**Results for crystals of space group P-1 that contain bismuth (lattice parameter b and lattice parameter c)**

For this table I ran VASP 6.6.1 with PBE on 13 crystals of space group P-1 that contain bismuth and took their lattice parameter b and lattice parameter c from the output. The mean atomic mass I list is simply worked out from the formula of each crystal.

```json
[
  {"crystal": "Bi3SbO7", "mean atomic mass (u)": 78.24, "b (Å)": 7.05, "c (Å)": 7.713},
  {"crystal": "V4AgBiO12", "mean atomic mass (u)": 39.59, "b (Å)": 7.29, "c (Å)": 7.311},
  {"crystal": "PdBiSb", "mean atomic mass (u)": 145.72, "b (Å)": 5.59, "c (Å)": 6.806},
  {"crystal": "Bi3AsO7", "mean atomic mass (u)": 73.99, "b (Å)": 7.14, "c (Å)": 7.570},
  {"crystal": "Ta4AgBiO12", "mean atomic mass (u)": 68.48, "b (Å)": 7.67, "c (Å)": 7.713},
  {"crystal": "Bi3PO7", "mean atomic mass (u)": 69.99, "b (Å)": 7.20, "c (Å)": 7.445},
  {"crystal": "TaBi3O7", "mean atomic mass (u)": 83.63, "b (Å)": 7.01, "c (Å)": 7.693},
  {"crystal": "BiSbP2O10", "mean atomic mass (u)": 39.48, "b (Å)": 5.56, "c (Å)": 7.303},
  {"crystal": "Ba3Mn4Bi8", "mean atomic mass (u)": 153.57, "b (Å)": 7.07, "c (Å)": 10.172},
  {"crystal": "Li2BiPF12", "mean atomic mass (u)": 30.11, "b (Å)": 5.41, "c (Å)": 9.084},
  {"crystal": "Nb4AgBiO12", "mean atomic mass (u)": 48.91, "b (Å)": 7.67, "c (Å)": 7.708},
  {"crystal": "BiSbAs2O10", "mean atomic mass (u)": 45.76, "b (Å)": 5.77, "c (Å)": 7.399},
  {"crystal": "Li2BiAsF12", "mean atomic mass (u)": 32.86, "b (Å)": 5.50, "c (Å)": 9.159}
]
```

Ba3Mn4Bi8 comes out on top in lattice parameter c at 10.172 Å, while PdBiSb sits at the bottom with 6.806 Å. There is no pattern I can make out linking lattice parameter c to lattice parameter b for these crystals. These results don't show which of the crystals can be made. Some of them exist only on paper.